### Ionisation energy, minimum direct gap and electron affinity across a set of films that contain gallium

Each row of the table is one of 7 films that contain gallium. The columns hold ionisation energy, minimum direct gap and electron affinity. These were obtained from calculations with BLYP in VASP 6.6.1. The calculations start from structures that had already been relaxed with PBEsol.

```
crystal            crystal structure    film  ionisation energy (eV)  minimum direct gap (eV)  electron affinity (eV)
Sc2GaN3(001)                  I4/mmm   6.6 Å                     3.2                      1.0                   2.145
Al2GaN3(010)                    Imm2  14.1 Å                     5.4                      2.6                   3.039
LiGaS2(100)                   Pna2_1  16.4 Å                     5.8                      2.4                   3.369
GaAlN2(110)                   P4/mmm  18.6 Å                     4.2                      1.4                   3.505
LiGaSeS(100)                  Pmn2_1   9.7 Å                     5.5                      2.1                   3.609
Al2GaIn2P5(11-20)                R3m   8.0 Å                     5.2                      1.7                   3.782
GaInTe2(11-20)                  R-3m   4.2 Å                     4.9                      0.5                   4.452
```

The minimum direct gap ranges from 0.5 eV for GaInTe2(11-20) to 2.6 eV for Al2GaN3(010). In this table, a larger minimum direct gap tends to go with a higher ionisation energy. The tendency has exceptions. Sc2GaN3(001) and GaInTe2(11-20) are an example of an exception. Although the minimum direct gap of Sc2GaN3(001) is larger, at 1.0 eV against 0.5 eV, its ionisation energy is lower, at 3.2 eV against 4.9 eV.